Results for crystals that contain lead: formation energy and net spin moment per atom

This table holds the formation energy and net spin moment per atom of 10 crystals that contain lead. All values were computed in the unnamed code at the r2SCAN level.

```
crystal                    formation energy (eV/atom)  net moment per atom (μB)
Sr3Cu2PbO6 (C2)                                -1.981                       0.0
TiRuPb2O6 (I4/m)                               -1.835                       0.2
HfRuPb2O6 (P4/mmm)                             -1.900                       0.2
Ti2NbPbO6 (P4/mmm)                             -2.308                       0.3
RuPbO3 (cubic perovskite)                      -1.103                       0.4
MnPb3Te2Se2 (Pm)                               -0.576                       0.6
FePbO2 (Cmcm)                                  -1.054                       0.7
Fe2SnPbO6 (P4/mmm)                             -1.262                       0.8
FeRu2Pb (Heusler)                               0.262                       1.1
InFe6Pb5 (Imm2)                                 0.264                       1.3
```

The formation energy and the net spin moment per atom tend to go together. A higher formation energy usually comes with a larger net spin moment per atom. MnPb3Te2Se2 and Fe2SnPbO6 go the other way. Although the formation energy of MnPb3Te2Se2 is higher (-0.576 eV/atom versus -1.262 eV/atom), its net spin moment per atom of 0.6 μB is smaller than the 0.8 μB found for Fe2SnPbO6. The net spin moment per atom is largest for InFe6Pb5 (1.3 μB) and smallest for Sr3Cu2PbO6 (0.0 μB). The mean net spin moment per atom is 1.0 μB for the 4 crystals that contain iron and 0.3 μB for those that do not.